Band gap and lattice parameter a of crystals with the fluorite structure

This table lists the band gap and lattice parameter a of 8 crystals with the fluorite structure, calculated with PBE in the unnamed plane-wave code. Measured band gaps are usually larger than those obtained with PBE.

```
crystal  band gap (eV)  a (Å)
ZrO2               3.3   5.12
TeO2               0.8   5.38
CdF2               2.9   5.48
SrF2               6.8   5.86
MoS2               0.0   5.95
ZrS2               0.0   6.26
TaGe2              0.0   6.28
ZrSe2              0.0   6.60
```

Values of the lattice parameter a lie between 5.12 Å, for ZrO2, and 6.60 Å, for ZrSe2. A larger band gap goes, for most of the crystals, with a smaller lattice parameter a. One case that departs from this is SrF2, whose band gap of 6.8 eV exceeds the 0.8 eV of TeO2, while its lattice parameter a of 5.86 Å is larger than the 5.38 Å of TeO2.